Values of elastic constant C44 and volume per atom are given for 6 crystals that contain aluminium. All were calculated with PBE in VASP 6.6.1.

```
crystal     structure  C44 (GPa)  volume per atom (Å³)
Al5Ni2Cu3      P4/mmm      102.8                  12.9
YAlO3             R32       69.0                  11.6
BaTiAl2O6         R-3       22.5                  13.9
Al3Mo2         I4/mmm       93.3                  15.5
AlRh             P3m1       33.5                  14.7
Al3Ni      Cu3Au type       25.9                  14.2
```

A relation between volume per atom and elastic constant C44 cannot be made out from these values. YAlO3 has the smallest volume per atom in the table, at 11.6 Å³. The largest volume per atom, 15.5 Å³, is found for Al3Mo2.